For 16 crystals of three elements I calculated the bulk modulus, elastic constant C11 and volume per atom with optB88-vdW, running the calculations in VASP. The results are in the table that follows.

```
crystal	structure	bulk modulus (GPa)	C11 (GPa)	volume per atom (Å³)
Ba3PbO	Pm-3m	39	74	33.40
Pb2TeSe	R-3m	46	80	32.29
Pb3SeS2	P-3m1	55	94	27.71
Sr3PbO	Pm-3m	46	92	27.50
Ca3PbO	Pm-3m	57	113	22.55
LiInAg2	Heusler	63	68	18.16
TaW2Mo	Heusler	267	437	16.47
GaBP2	P-4m2	109	222	15.94
BaZrO3	cubic perovskite	157	307	15.07
TaAlRu2	Heusler	243	428	14.77
HfPbO3	cubic perovskite	174	342	14.14
SnPbO3	cubic perovskite	157	285	13.82
Al4PN3	P-43m	152	225	12.78
SrTiO3	cubic perovskite	179	334	12.09
YAlO3	cubic perovskite	212	391	10.12
B4PN3	P-43m	278	569	7.40
```

As a tendency, the elastic constant C11 and the bulk modulus rise together in this table. Compare Sr3PbO with LiInAg2. Although Sr3PbO has the higher elastic constant C11, 92 GPa against 68 GPa, its bulk modulus of 46 GPa is lower than that of LiInAg2, 63 GPa. Of all the crystals here, B4PN3 has the highest elastic constant C11 (569 GPa), while LiInAg2 has the lowest (68 GPa). The mean elastic constant C11 is 154 GPa for the 7 crystals that contain lead and 331 GPa for all other crystals here.